Calculated ionisation energy, electron affinity, minimum direct gap and mean nearest-neighbour distance of films that contain zinc

Listed below are the ionisation energy, electron affinity, minimum direct gap and mean nearest-neighbour distance of 12 films that contain zinc. All values were obtained from calculations with PBE in VASP.

| crystal | crystal structure | film | ionisation energy (eV) | electron affinity (eV) | minimum direct gap (eV) | mean nearest-neighbour distance (Å) |
|---|---|---|---|---|---|---|
| TiZnO3(0001) | R-3 | 18.8 Å | 6.354 | 3.3 | 3.11 | 1.9091 |
| MgZn3SeS3(11-20) | R3m | 3.9 Å | 6.225 | 3.2 | 2.98 | 2.2996 |
| MgZn5O6(10-10) | P31m | 4.9 Å | 6.149 | 4.3 | 1.88 | 1.9158 |
| Zn2CdO3(010) | Imm2 | 5.1 Å | 6.123 | 4.9 | 1.27 | 1.9499 |
| ZnS(110) | zinc blende | 9.6 Å | 6.059 | 3.7 | 2.34 | 2.3110 |
| ScZnInO4(11-20) | R3m | 3.4 Å | 5.962 | 3.7 | 2.25 | 1.9824 |
| ZnSe(11-20) | wurtzite | 8.1 Å | 5.872 | 3.8 | 2.07 | 2.4244 |
| ZnCdTeSe(11-20) | P3m1 | 4.3 Å | 5.774 | 3.4 | 2.36 | 2.5174 |
| Zn2CdSe3(010) | Imm2 | 18.7 Å | 5.688 | 4.5 | 1.19 | 2.4946 |
| Zn4CdTeS4(010) | R3m | 6.0 Å | 5.649 | 3.8 | 1.87 | 2.3557 |
| Mg2ZnHgTe4(11-20) | R3m | 6.9 Å | 5.351 | 3.8 | 1.58 | 2.7308 |
| ZnTe(10-10) | wurtzite | 11.3 Å | 5.213 | 3.6 | 1.56 | 2.6240 |

As a rule, the crystals with the higher ionisation energy are those with the smaller mean nearest-neighbour distance. This does not hold for MgZn3SeS3(11-20) and Zn2CdO3(010). The ionisation energy of MgZn3SeS3(11-20) is higher (6.225 eV against 6.123 eV), but its mean nearest-neighbour distance is larger (2.2996 Å against 1.9499 Å).